Calculated Fermi velocity, volume per atom and density of crystals that contain platinum

The table lists the Fermi velocity, volume per atom and density of 9 crystals that contain platinum, calculated with WC in SIESTA 5.4.2.

| crystal | structure | mean Fermi velocity (×10⁵ m/s) | volume per atom (Å³) | density (g/cm³) |
|---|---|---|---|---|
| Mg2PdPt | Heusler | 8.01 | 15.64 | 9.30 |
| Ga2Pt | antifluorite | 10.14 | 17.66 | 10.49 |
| PtTe | NiAs type | 6.67 | 21.96 | 12.20 |
| FeCoNiPt | Pmmm | 3.66 | 12.01 | 12.74 |
| CuPt | R-3m | 7.65 | 13.47 | 15.94 |
| CoPt | P4/mmm | 3.81 | 13.03 | 16.19 |
| PtRu | P4/mmm | 4.73 | 14.26 | 17.25 |
| Pt3Ru | Cu3Au type | 3.36 | 14.68 | 19.41 |
| AuPt3 | Cu3Au type | 4.09 | 15.67 | 20.72 |

The density of AuPt3, 20.72 g/cm³, is the maximum of the set. The minimum, 9.30 g/cm³, belongs to Mg2PdPt. In most cases the Fermi velocity is lower where the density is higher. For PtRu and FeCoNiPt the trend does not hold: PtRu has the higher density (17.25 g/cm³, 12.74 g/cm³ for FeCoNiPt), and its Fermi velocity of 4.73 ×10⁵ m/s is higher than the 3.66 ×10⁵ m/s of FeCoNiPt.